Below you'll find the minimum optical phonon frequency, formation energy and maximum zone-centre phonon frequency without LO shift of 10 crystals of four elements. Everything was calculated in UPET at the PET-MAD-S 1.6 level.

```
crystal       structure  min. optical phonon at Γ (cm⁻¹)  formation energy (eV/atom)  max. phonon at Γ, no LO shift (cm⁻¹)
Cu2Ag3PdSn2          Pm                               65                     -0.0267                                179.63
GaGeBiS4          I-4m2                             -191                     -0.2741                                259.11
Ga6SbPS4           C2/m                              -37                     -0.3535                                260.09
GaCuAsBr     I2_12_12_1                               49                     -0.3101                                307.60
CdSnAsP      I2_12_12_1                               53                     -0.1869                                316.03
PdPtSiGe         Pmc2_1                               40                     -0.5227                                340.80
TiRuCN              R3m                              128                     -0.5892                                631.60
Sc2AlIn3N6         C2/m                              137                     -0.8813                                642.05
ScGa2In3N6           Cm                               92                     -0.5625                                657.70
YScAl2N4             Pm                              137                     -1.5670                                735.09
```

The highest formation energy in the table belongs to Cu2Ag3PdSn2, at -0.0267 eV/atom, and the lowest to YScAl2N4, at -1.5670 eV/atom. Formation energy and maximum zone-centre phonon frequency without LO shift mostly pull in opposite directions in this table. One exception is CdSnAsP against Ga6SbPS4: CdSnAsP has the higher formation energy (-0.1869 eV/atom versus -0.3535 eV/atom), but its maximum zone-centre phonon frequency without LO shift is higher, 316.03 cm⁻¹ versus 260.09 cm⁻¹. Averaged over the 3 crystals that contain scandium, formation energy comes to -1.0036 eV/atom. For all the others it's -0.3233 eV/atom.

So the negative numbers in the table aren't real negative frequencies. They mark imaginary ones, which means this form of the structure isn't stable.